Table of Poisson's ratio and shear modulus for crystals that contain gallium

Calculated Poisson's ratio and shear modulus are given for 17 crystals that contain gallium. The calculations used SevenNet-l3i5+D3(BJ) and were run in SevenNet.

```
crystal	Poisson's ratio	shear modulus (GPa)
Al5GaN6 (R3)	0.2637	112.18
Ba2TaGaO6 (Fm-3m)	0.2695	85.53
AlGaIn2O6 (P-3m1)	0.3107	77.33
AlGaBi2O6 (R3)	0.2799	68.32
GaInN2 (P3m1)	0.3099	63.57
YGaIn4N6 (P3)	0.3420	47.32
AlGa2InO6 (Cm)	0.2268	43.71
CaLiGaAs2 (P3m1)	0.2936	22.86
Ga3In2As4N (R3m)	0.3333	22.22
GaInS3 (R32)	0.3857	20.99
GaIn5SbAs5 (Cm)	0.3306	19.84
Al5Ga2InSb4As4 (P1)	0.3843	14.68
AlGaAg2S4 (I-4)	0.4049	14.19
Ga3In3Se4S2 (Cm)	0.3183	12.07
Ga3In5Te3Se5 (Cm)	0.3164	10.28
GaInS2 (R3m)	0.3493	10.19
GaIn3Te2Se2 (P3m1)	0.3425	8.18
```

AlGaAg2S4 has the highest Poisson's ratio in this set (0.4049). The lowest value is that of AlGa2InO6 (0.2268). A higher Poisson's ratio mostly goes with a lower shear modulus in this set. A counterexample is GaInS3 against Ga3In5Te3Se5: its Poisson's ratio is higher (0.3857 against 0.3164), but its shear modulus of 20.99 GPa is higher than the 10.28 GPa of Ga3In5Te3Se5. AlGaIn2O6 and Ga3In5Te3Se5 have nearly the same Poisson's ratio (0.3107 and 0.3164) but clearly different shear moduli (77.33 GPa and 10.28 GPa).